Worked example: the mean nearest-neighbour distance and band gap of crystals that contain zinc

Here we look at 17 crystals that contain zinc. Their mean nearest-neighbour distance and band gap, as listed below, are results of calculations with PBE, performed in Quantum ESPRESSO.

\begin{tabular}{lrrr}
\hline
crystal & structure & mean nearest-neighbour distance (Å) & band gap (eV) \\
\hline
Ba2ZnBiAs & Ima2 & 2.970 & 0.413 \\
ZnAu2 & cubic Laves & 2.898 & 0.000 \\
LiZn & CsCl type & 2.671 & 0.000 \\
ZnHgTeSe & R3m & 2.586 & 0.000 \\
Zn4CdSe5 & I-4m2 & 2.504 & 0.927 \\
Li4Zn4AsP3 & P-43m & 2.499 & 1.040 \\
Zn3Cd3TeSe3S2 & P31m & 2.492 & 0.844 \\
ZnCdBrN & R3m & 2.393 & 0.000 \\
ZnCd4O5 & I4/mmm & 2.255 & 0.000 \\
SrZnH4 & P4/mmm & 2.175 & 0.000 \\
Zn2SnO4 & Imma & 2.046 & 0.872 \\
MgHfZn3O6 & R3m & 2.025 & 1.742 \\
Zn3AlGa2Tl3O12 & Cm & 1.998 & 0.528 \\
ZnIn6SiN8 & P3m1 & 1.991 & 0.000 \\
ZnCuO2 & P-4m2 & 1.985 & 0.000 \\
HfTiZn2O6 & C2/m & 1.959 & 2.361 \\
ZnCu2O3 & Pmmn & 1.958 & 0.000 \\
\hline
\end{tabular}

In this table, mean nearest-neighbour distance and band gap show no clear relation to each other. The mean nearest-neighbour distance ranges from 1.958 Å for ZnCu2O3 to 2.970 Å for Ba2ZnBiAs.

Band gaps calculated with PBE are usually smaller than measured ones.